Calculated maximum atomic spin moments of crystals that contain iron

The following table covers 11 crystals that contain iron. Their maximum atomic spin moments are not measured values but results of PBE calculations that I carried out with VASP. I took the structures from an earlier relaxation with PBEsol. The mean atomic mass is fixed by the formula of each crystal and is therefore not a calculated result.

\begin{tabular}{lrrr}
\hline
crystal & structure & max. spin moment of an atom (μB) & mean atomic mass (u) \\
\hline
Cr2FeO4 & spinel & 3.329 & 32.0 \\
MnFeNi9Pt & Amm2 & 3.253 & 69.5 \\
Li3Fe3Se4 & Cm & 3.133 & 50.4 \\
Ba2FeHgS4 & P4/mmm & 2.856 & 82.4 \\
FeCo3Ni3Pd & P-4m2 & 2.589 & 64.4 \\
FeNi & Pmmn & 2.527 & 57.3 \\
FeIr & R-3m & 2.483 & 124.0 \\
Fe3NiSi2 & Amm2 & 1.827 & 47.1 \\
TlFeNiS2 & I-4m2 & 1.630 & 76.6 \\
FePdSn4 & I422 & 1.470 & 106.2 \\
AlFe3AuB7 & Pm & 0.000 & 38.9 \\
\hline
\end{tabular}

Cr2FeO4 has the largest maximum atomic spin moment in the table, at 3.329 μB, while AlFe3AuB7 has the smallest, at 0.000 μB. Across this set, the maximum atomic spin moment gives no reliable indication of the mean atomic mass. The maximum atomic spin moment does not separate FeNi and FeIr (2.527 μB against 2.483 μB), but the mean atomic mass does, at 57.3 u and 124.0 u.